I calculated the mean nearest-neighbour distance, band gap and density of 8 crystals of space group R-3m that contain cadmium with LAK, using VASP 6.6.1, and collected the results in the following table. The mean atomic mass in the table was not a result of the calculations but followed directly from the formula of each crystal.

```
crystal	mean nearest-neighbour distance (Å)	band gap (eV)	density (g/cm³)	mean atomic mass (u)
BaCdC2O6	1.562	3.51	4.40	36.98
K4CdP2	2.922	1.21	2.17	47.25
MgCdS2	2.665	2.22	4.27	50.21
ZrCdN2	2.317	2.14	7.19	57.91
K4CdAs2	3.014	0.99	2.55	59.81
K4CdSb2	3.218	1.07	2.64	73.19
Cs2Cd2Br3Cl3	2.939	1.97	4.29	83.67
MgCd3	3.108	0.00	6.37	90.38
```

I found that a larger band gap usually went together with a smaller mean nearest-neighbour distance. The trend was broken by MgCdS2 and ZrCdN2: although the band gap of MgCdS2 (2.22 eV) was larger than that of ZrCdN2 (2.14 eV), its mean nearest-neighbour distance (2.665 Å) was larger than that of ZrCdN2 (2.317 Å). In the series K4CdP2 1.21 eV, K4CdAs2 0.99 eV, K4CdSb2 1.07 eV, only one element changed, moving down a group of the periodic table, but the band gap did not change in one direction throughout.